**Table of formation energy, mean nearest-neighbour distance and band gap for crystals of four elements**

Listed here are 8 crystals of four elements together with their formation energy, mean nearest-neighbour distance and band gap, as calculated in VASP at the r2SCAN level. Some of the crystals here exist only on paper, and calculations of this sort cannot show which of them can be made.

```json
[
  {"crystal": "Sc2PbB2O7 (R32)", "formation energy (eV/atom)": -2.81, "mean nearest-neighbour distance (Å)": 1.61, "band gap (eV)": 4.602},
  {"crystal": "Mg4Si3GeN8 (P1)", "formation energy (eV/atom)": -1.26, "mean nearest-neighbour distance (Å)": 1.83, "band gap (eV)": 4.370},
  {"crystal": "Al2Ga2InN5 (Cm)", "formation energy (eV/atom)": -0.93, "mean nearest-neighbour distance (Å)": 1.92, "band gap (eV)": 2.109},
  {"crystal": "La2TiGeO7 (Cmc2_1)", "formation energy (eV/atom)": -3.24, "mean nearest-neighbour distance (Å)": 1.98, "band gap (eV)": 2.949},
  {"crystal": "CoNi2PdSi8 (Cm)", "formation energy (eV/atom)": -0.33, "mean nearest-neighbour distance (Å)": 2.32, "band gap (eV)": 0.000},
  {"crystal": "HfTaAlC (P-3m1)", "formation energy (eV/atom)": -0.72, "mean nearest-neighbour distance (Å)": 2.38, "band gap (eV)": 0.000},
  {"crystal": "AgAu2PSe4 (I-42m)", "formation energy (eV/atom)": -0.01, "mean nearest-neighbour distance (Å)": 2.40, "band gap (eV)": 0.000},
  {"crystal": "ZrTaW2Si8 (C222)", "formation energy (eV/atom)": -0.30, "mean nearest-neighbour distance (Å)": 2.52, "band gap (eV)": 0.000}
]
```

ZrTaW2Si8 has the largest mean nearest-neighbour distance in the table, at 2.52 Å, while Sc2PbB2O7 has the smallest, at 1.61 Å. There is a broad tendency for the mean nearest-neighbour distance to fall as the band gap rises, with some exceptions. La2TiGeO7 and Al2Ga2InN5 run against this trend. The band gap of La2TiGeO7 is larger (2.949 eV versus 2.109 eV), while its mean nearest-neighbour distance is larger (1.98 Å versus 1.92 Å).